# Computed values of effective electron masses for crystals of three elements

I used CP2K 2026.2 with PBE to calculate the effective electron masses of 11 crystals of three elements. The table collects the results. All calculations start from structures that I relaxed earlier with PBEsol. I did not calculate the mean atomic mass. It follows directly from the formula of each crystal.

| crystal | electron mass (mₑ) | mean atomic mass (u) |
|---|---|---|
| GaAlN2 (R3m) | 0.226 | 31.18 |
| TiAl2Ru (F-43m) | 0.408 | 50.73 |
| Sc3In2N5 (R-3m) | 0.612 | 43.45 |
| Sc3InO6 (R3) | 0.617 | 34.57 |
| ZrHfO4 (P2_1/m) | 0.878 | 55.62 |
| Si2SnO6 (C222) | 0.599 | 30.10 |
| Ca2TeO5 (C2/c) | 0.471 | 35.97 |
| MgGeO3 (C2/m) | 0.307 | 28.99 |
| Sc5InN6 (P-3m1) | 0.347 | 35.30 |
| Ga4InN5 (R-3m) | 0.226 | 46.37 |
| Na2SO4 (Fddd) | 0.531 | 20.29 |

For the crystals that contain oxygen, 6 in all, the effective electron mass averages 0.567 mₑ, while the others average 0.364 mₑ. I see no clear relation between the effective electron mass and the mean atomic mass in this table.